In this table, 6 crystals of space group P4mm that contain molybdenum appear with their density, Debye temperature and maximum zone-centre phonon frequency without LO shift. None of the numbers were measured. All were calculated with SevenNet-0 in SevenNet.

```
crystal    density (g/cm³)  elastic Debye temperature (K)  max. phonon at Γ, no LO shift (cm⁻¹)
HfW2MoN2            14.661                         340.01                                 673.4
TiTaCo9Mo           10.024                         356.92                                 229.4
Co3Ni3Mo2            9.588                         411.94                                 251.7
HfTi2MoN4            8.592                         482.03                                 556.2
ReMoO6               5.535                         509.72                                 934.7
MoTeO6               4.679                         596.44                                 919.0
```

The highest Debye temperature in the table belongs to MoTeO6, at 596.44 K, and the lowest to HfW2MoN2, at 340.01 K. Sorted by density, the crystals stand in exactly the reverse order of that by Debye temperature, without exception.